Values of mean nearest-neighbour distance, elastic constant C44 and Young's modulus for crystals of three elements

The table below lists the mean nearest-neighbour distance, elastic constant C44 and Young's modulus of 6 crystals of three elements, calculated with CHGNet 0.3.0 in the chgnet package.

| crystal | mean nearest-neighbour distance (Å) | C44 (GPa) | Young's modulus (GPa) |
|---|---|---|---|
| Mg2Cd3Te5 (I-4m2) | 2.837 | 4.50 | 10 |
| MoTeS (F-43m) | 2.530 | 5.94 | 9 |
| La2CoO4 (I4/mmm) | 2.232 | 22.59 | 95 |
| PbZrO3 (cubic perovskite) | 2.280 | 28.46 | 115 |
| Ba2ZrO4 (I4/mmm) | 2.280 | 34.70 | 116 |
| TiTaO4 (R-3m) | 2.101 | 124.02 | 217 |

A larger mean nearest-neighbour distance tends to go with a lower elastic constant C44, although the relation is not strict. Against this tendency, the elastic constant C44 of Ba2ZrO4 is higher than that of La2CoO4, 34.70 GPa as opposed to 22.59 GPa, even though Ba2ZrO4 has the larger mean nearest-neighbour distance of the two (2.280 Å as opposed to 2.232 Å). Values of the mean nearest-neighbour distance extend from 2.837 Å in the case of Mg2Cd3Te5 to 2.101 Å in the case of TiTaO4.